## Calculated elastic constant C44, longitudinal speed of sound and bulk modulus of crystals of space group Im-3m

The following table gives elastic constant C44, longitudinal speed of sound and bulk modulus for 8 crystals of space group Im-3m. Each value is a calculated one. The method is PET-OMAD-S, and the program is UPET.

| crystal | C44 (GPa) | longitudinal speed of sound (km/s) | bulk modulus (GPa) |
|---|---|---|---|
| K3W4O12 | 91.4 | 7.254 | 217 |
| Nb7Au | 55.6 | 4.785 | 164 |
| TaW7 | 116.2 | 4.731 | 280 |
| Zr4Pt7Ge6 | 48.4 | 4.221 | 172 |
| AgSe3 | 9.7 | 3.718 | 71 |
| Ta7W | 30.3 | 3.561 | 187 |
| AgTe3 | 11.4 | 3.386 | 58 |
| Cd7Pt3 | 13.4 | 3.174 | 89 |

Crystals with a higher elastic constant C44 mostly have a higher longitudinal speed of sound as well. An exception is Cd7Pt3. Its elastic constant C44 of 13.4 GPa is higher than the 9.7 GPa of AgSe3. Its longitudinal speed of sound of 3.174 km/s is lower than the 3.718 km/s of AgSe3.

The lowest longitudinal speed of sound belongs to Cd7Pt3 (3.174 km/s). The highest belongs to K3W4O12 (7.254 km/s). A mean longitudinal speed of sound of 5.182 km/s holds for the 3 crystals that contain tungsten. The other crystals have a mean longitudinal speed of sound of 3.857 km/s.